A table of change in volume per atom, distance to the site's neighbours and density of states near the Fermi level for point defects in crystals that contain tin

Using the unnamed code with r2SCAN, I calculated the change in volume per atom, distance to the site's neighbours and density of states near the Fermi level of 12 point defects in crystals that contain tin, and these are the values.

| crystal | crystal structure | defect | change in volume (%) | mean distance to neighbours (Å) | DOS within 0.4 eV of the Fermi level (states/eV per atom) |
|---|---|---|---|---|---|
| In2AuSn2 | C222 | 8.33% As | -0.9 | 2.796 | 0.39 |
| MgAu2Sn2Pb | R3m | 7.14% Ge | -0.6 | 2.671 | 0.38 |
| Au5Sn | R32 | 25% Rh | -2.1 | 2.885 | 0.37 |
| Au2PdSn3 | R-3c | 16.7% Ga | -2.9 | 2.694 | 0.35 |
| AuSn | NiAs type | 6.25% Si | -1.4 | 2.681 | 0.31 |
| Sn | diamond | Cu-doped, cell of 32 atoms | -2.2 | 2.519 | 0.27 |
| Si3Sn2 | R-3m | Sb-doped, cell of 30 atoms | 0.0 | 2.719 | 0.16 |
| Si5Ge3SnC3 | Cm | 16.7% P | -0.8 | 2.382 | 0.15 |
| CuSn2Sb3 | Cc | Ge-doped, cell of 36 atoms | -1.1 | 2.713 | 0.13 |
| Ge3Sn | Fmm2 | Ga-doped, cell of 32 atoms | -1.5 | 2.480 | 0.11 |
| Si5Sn | P-3m1 | 2.5% P | -0.3 | 2.396 | 0.10 |
| Si3Ge4Sn | Cm | B-doped, cell of 32 atoms | -2.7 | 2.190 | 0.10 |

The density of states near the Fermi level and the distance to the site's neighbours tend to go together: a higher density of states near the Fermi level mostly comes with a larger distance to the site's neighbours. Compared with Sb-doped Si3Sn2, MgAu2Sn2Pb with 7.14% Ge has a higher density of states near the Fermi level (0.38 states/eV per atom against 0.16 states/eV per atom) and still a distance to the site's neighbours that is smaller (2.671 Å against 2.719 Å).

I find a further exception in Ge-doped CuSn2Sb3 and Cu-doped Sn. For Ge-doped CuSn2Sb3 I get a density of states near the Fermi level of 0.13 states/eV per atom and a distance to the site's neighbours of 2.713 Å, whereas Cu-doped Sn, with the higher density of states near the Fermi level of 0.27 states/eV per atom, has a distance to the site's neighbours of 2.519 Å, which is smaller. For the 5 crystals that contain gold, the density of states near the Fermi level averages 0.36 states/eV per atom, while the others average 0.15 states/eV per atom.